Calculated values of band gap and mean nearest-neighbour distance for 16 crystals that contain selenium follow. Method: r2SCAN+rVV10. Program: VASP. Mean atomic mass is taken from the formula, not from the calculations.

| crystal | band gap (eV) | mean atomic mass (u) | mean nearest-neighbour distance (Å) |
|---|---|---|---|
| Sc2SeO2 (I4/mmm) | 1.56 | 40.2 | 2.283 |
| Ge2SeS (Pmc2_1) | 1.23 | 64.1 | 2.456 |
| W2Se3S (Pmn2_1) | 1.13 | 106.1 | 2.487 |
| Ge4Se3S (Cc) | 1.09 | 69.9 | 2.507 |
| Pb3Te2Se (P-3m1) | 0.87 | 159.3 | 3.167 |
| SnSe (wurtzite) | 0.75 | 98.8 | 2.825 |
| Bi2Se2S (R-3m) | 0.57 | 121.6 | 2.874 |
| CrSe2 (P6_3/mmc) | 0.54 | 70.0 | 2.415 |
| GePb3Se4 (Pm) | 0.47 | 126.3 | 2.701 |
| TaW2MoSe8 (Pmm2) | 0.00 | 106.4 | 2.544 |
| GeBi2Se4 (I-4m2) | 0.00 | 115.2 | 2.839 |
| Ni2As2Se3S3 (R3) | 0.00 | 60.0 | 2.334 |
| TaWMo2Se8 (Cm) | 0.00 | 99.0 | 2.542 |
| H2SeC6S2I2 (P-1) | 0.00 | 36.2 | 1.496 |
| PdSe2 (Pa-3) | 0.00 | 88.1 | 2.466 |
| PtTeSe (P-3m1) | 0.00 | 133.9 | 2.610 |

H2SeC6S2I2 sits at the bottom in mean nearest-neighbour distance with 1.496 Å. Pb3Te2Se sits at the top with 3.167 Å. Where the mean atomic mass is higher, the mean nearest-neighbour distance is usually larger too. One case against the trend: for TaW2MoSe8 the mean atomic mass is 106.4 u and the mean nearest-neighbour distance is 2.544 Å, for SnSe the mean atomic mass is 98.8 u and the mean nearest-neighbour distance is 2.825 Å. The higher mean atomic mass here comes with the smaller mean nearest-neighbour distance.

Not all crystals here are known to be makeable. Some exist only as calculated structures.